## Crystals that contain hafnium: volume per atom and density

Here are calculated values for 15 crystals that contain hafnium, covering volume per atom and density, obtained with PET-MAD-S 1.6+D3(BJ) using UPET. The mean atomic mass given in the table is derived from the formula alone.

<table>
<tr><th>crystal</th><th>structure</th><th>volume per atom (Å³)</th><th>density (g/cm³)</th><th>mean atomic mass (u)</th></tr>
<tr><td>HfSi3O8</td><td>Cmmm</td><td>8.87</td><td>6.09</td><td>33</td></tr>
<tr><td>HfSi4GeN8</td><td>F-43m</td><td>9.22</td><td>6.11</td><td>34</td></tr>
<tr><td>HfSiO4</td><td>P2_1/c</td><td>9.87</td><td>7.58</td><td>45</td></tr>
<tr><td>HfSiO4</td><td>I-4m2</td><td>11.21</td><td>6.68</td><td>45</td></tr>
<tr><td>HfO2</td><td>P2_1/c</td><td>11.49</td><td>10.14</td><td>70</td></tr>
<tr><td>HfSi3Ge2N8</td><td>Pm</td><td>11.92</td><td>5.18</td><td>37</td></tr>
<tr><td>Hf3N4</td><td>I-43d</td><td>15.33</td><td>9.15</td><td>84</td></tr>
<tr><td>Zr2HfSnS8</td><td>P2/m</td><td>22.85</td><td>4.46</td><td>61</td></tr>
<tr><td>ZrHfSn2S8</td><td>C2/m</td><td>23.11</td><td>4.57</td><td>64</td></tr>
<tr><td>HfSeS</td><td>P3m1</td><td>23.63</td><td>6.78</td><td>97</td></tr>
<tr><td>HfSeS</td><td>Cm</td><td>23.92</td><td>6.70</td><td>97</td></tr>
<tr><td>ZrHf3Se4S4</td><td>Pm</td><td>24.00</td><td>6.17</td><td>89</td></tr>
<tr><td>ZrHfSe2S2</td><td>P2/m</td><td>24.16</td><td>5.63</td><td>82</td></tr>
<tr><td>Hf2Se3S</td><td>Pm</td><td>24.55</td><td>7.06</td><td>104</td></tr>
<tr><td>HfSnSe4</td><td>C2/m</td><td>25.85</td><td>6.56</td><td>102</td></tr>
</table>

The volume per atom spans from 8.87 Å³ for HfSi3O8 up to 25.85 Å³ for HfSnSe4. As a rough rule in this table, the volume per atom is larger for crystals whose mean atomic mass is higher, although not every pair follows it.

The trend breaks for HfSeS (P3m1) relative to ZrHfSe2S2, where a higher mean atomic mass (97 u rather than 82 u) comes with a volume per atom that is smaller, namely 23.63 Å³ rather than 24.16 Å³. The same happens with HfO2 and Zr2HfSnS8, where HfO2 has a higher mean atomic mass of 70 u against 61 u for Zr2HfSnS8 and still ends up with a smaller volume per atom, 11.49 Å³ as opposed to 22.85 Å³.